This entry collects density of states near the Fermi level and work function of 6 films with (110) faces. We calculated everything with r2SCAN+SOC, using VASP 6.6.1. The crystal structures were relaxed beforehand with PBEsol.

```
crystal	crystal structure	film	DOS within 0.2 eV of the Fermi level (states/eV per atom)	work function (eV)
WMo2(110)	–	9 Å, Mo at the surface	0.78	4.75
LiBi(110)	P4/mmm	11.8 Å	0.39	3.85
RhPb(110)	CsCl type	4.7 Å	0.82	4.47
LaPtGe(110)	I4_1md	6.0 Å	0.63	3.54
CoNi(110)	P4/mmm	6.9 Å	0.92	4.65
ReWMo(110)	–	9 Å, Re at the surface	0.84	4.95
```

Of all crystals in the table, ReWMo(110) has the largest work function (4.95 eV) and LaPtGe(110) the smallest work function (3.54 eV). In most cases the crystal with the higher density of states near the Fermi level also has the larger work function. Compare RhPb(110) with WMo2(110): density of states near the Fermi level is 0.82 states/eV per atom and 0.78 states/eV per atom, work function is 4.47 eV and 4.75 eV. So RhPb(110) has the higher density of states near the Fermi level but the smaller work function.